## Volume per atom, density, elastic constant C12 and Debye temperature across crystals that contain germanium

The table below lists the volume per atom, density, elastic constant C12 and Debye temperature of 6 crystals that contain germanium, calculated with WC in GPAW.

| crystal | structure | volume per atom (Å³) | density (g/cm³) | C12 (GPa) | elastic Debye temperature (K) |
|---|---|---|---|---|---|
| TaGe | rock salt | 17.70 | 11.90 | 46 | 298.9 |
| HfNiGe | half-Heusler | 16.29 | 10.53 | 102 | 379.4 |
| BaGe2PbO6 | Fm-3m | 11.72 | 8.30 | 115 | 546.2 |
| SrGe2PbO6 | Fm-3m | 11.24 | 7.92 | 120 | 579.0 |
| SiGe | zinc blende | 21.44 | 3.90 | 54 | 448.7 |
| Mg2Ge | antifluorite | 21.58 | 3.11 | 23 | 440.5 |

Of all the crystals in the table, SrGe2PbO6 has the highest elastic constant C12 (120 GPa) and Mg2Ge has the lowest elastic constant C12 (23 GPa). Where the volume per atom is larger, the elastic constant C12 is usually lower. SiGe goes against the trend when set beside TaGe. Its volume per atom is larger, 21.44 Å³ against 17.70 Å³, while its elastic constant C12 is higher, 54 GPa against 46 GPa.